Crystals of four elements: calculated density of states near the Fermi level and maximum atomic spin moment

This screening covered 14 crystals of four elements. Their density of states near the Fermi level and maximum atomic spin moment were computed with PBEsol in GPAW and are collected in the table. Unlike the other columns, the mean atomic mass comes from the formula alone, not from the calculations.

| crystal | structure | DOS within 0.2 eV of the Fermi level (states/eV per atom) | mean atomic mass (u) | max. spin moment of an atom (μB) |
|---|---|---|---|---|
| NbCoNiIr | Pmmm | 0.65 | 100.69 | 0.524 |
| Co3Pt2Si3Ge2 | P3m1 | 0.86 | 79.65 | 1.112 |
| Ba2FeHgO4 | P4/mmm | 0.21 | 74.39 | 2.705 |
| Ba2MnHgO4 | P4/mmm | 0.20 | 74.27 | 2.587 |
| MnGaSe2Br | P2/m | 0.23 | 72.50 | 4.087 |
| AlRuBi2O6 | C2/m | 0.34 | 64.20 | 0.537 |
| Sr2HfRuO6 | C2/m | 0.27 | 55.08 | 1.383 |
| Ba2FeMoO6 | Fm-3m | 0.19 | 52.24 | 3.660 |
| V2RuBiO6 | R3 | 0.91 | 50.79 | 1.182 |
| MnFe2PtB4 | Pm | 0.56 | 50.62 | 1.334 |
| La2CrNiO6 | Fm-3m | 0.64 | 48.45 | 2.042 |
| HfTiCr2N4 | P2/m | 0.24 | 48.30 | 2.136 |
| TiAl2BiO6 | P4/mmm | 0.28 | 40.68 | 0.888 |
| MnFe2CoB4 | Pm | 0.57 | 33.60 | 1.573 |

Sorting the table by maximum atomic spin moment shows the density of states near the Fermi level mostly decreasing as the maximum atomic spin moment increases. The trend has exceptions. La2CrNiO6 has a larger maximum atomic spin moment than TiAl2BiO6 (2.042 μB against 0.888 μB), yet its density of states near the Fermi level, 0.64 states/eV per atom, is higher than that of TiAl2BiO6, 0.28 states/eV per atom. The 3 crystals that contain barium have a mean maximum atomic spin moment of 2.984 μB, compared with 1.527 μB for the rest. NbCoNiIr and MnGaSe2Br mark the lower and upper limits of the maximum atomic spin moment, with 0.524 μB and 4.087 μB respectively.